## A table of minimum direct gaps for crystals that contain oxygen

For 13 crystals that contain oxygen, the minimum direct gaps were calculated with PBEsol using FLEUR MaX-R8.1, and the results are given below. The calculations used crystal structures that had been relaxed beforehand with PBE+D3(BJ). The mean atomic mass in the table is not a calculated result but follows directly from the formula.

| crystal | minimum direct gap (eV) | mean atomic mass (u) |
|---|---|---|
| WMoO4 (P-6m2) | 1.28 | 57 |
| WMoO4 (Cm) | 1.35 | 57 |
| ZnO (P6_3/mmc) | 0.62 | 41 |
| ZnSnO2 (P4/nmm) | 1.45 | 54 |
| HfO2 (CdI2 type) | 4.82 | 70 |
| ZnO (rock salt) | 2.08 | 41 |
| CdSnO2 (P4mm) | 1.08 | 66 |
| ZrO2 (CdI2 type) | 4.34 | 41 |
| ZnO (zinc blende) | 0.57 | 41 |
| CdPbO2 (P4mm) | 1.64 | 88 |
| CdSnO2 (I4mm) | 0.88 | 66 |
| PbO (Pmn2_1) | 1.72 | 112 |
| ZnSnO2 (P4mm) | 1.76 | 54 |

In this table, the minimum direct gap and the mean atomic mass show no clear relation.